The values in the table were not taken from experiment but calculated with PBEsol in the unnamed code: they gave the density of states near the Fermi level, distance to the site's neighbours and change in volume per atom of 8 point defects in crystals that contain nitrogen.

| crystal | crystal structure | defect | DOS within 0.4 eV of the Fermi level (states/eV per atom) | mean distance to neighbours (Å) | change in volume (%) |
|---|---|---|---|---|---|
| Hf4Nb2CN5 | P3m1 | 25% Sn | 0.273 | 2.77 | 5.2 |
| Hf4Ti3N7 | R-3m | 4.76% P | 0.356 | 2.40 | 2.6 |
| ZrHf6C4N3 | R3m | 25% B | 0.248 | 2.36 | 1.5 |
| Zr2Ti3N5 | R-3m | 20% O | 0.443 | 2.21 | 0.8 |
| ZrTi4N5 | R-3m | 20% B | 0.373 | 2.20 | 3.6 |
| HfTi4N5 | R-3m | 20% C | 0.362 | 2.13 | 1.3 |
| Ta2NbN3 | P3 | Mo-doped, cell of 36 atoms | 0.165 | 2.01 | −0.3 |
| Cr2N | P-31m | C-doped, cell of 27 atoms | 1.040 | 1.91 | 0.4 |

On the whole, the distance to the site's neighbours was larger where the change in volume per atom was larger. One exception was ZrTi4N5 with 20% B. Its change in volume per atom of 3.6 % was larger than the 1.5 % of ZrHf6C4N3 with 25% B, but its distance to the site's neighbours of 2.20 Å was smaller than the 2.36 Å of ZrHf6C4N3 with 25% B. The largest distance to the site's neighbours in the table belonged to Hf4Nb2CN5 with 25% Sn, at 2.77 Å, while C-doped Cr2N had the smallest distance to the site's neighbours, at 1.91 Å.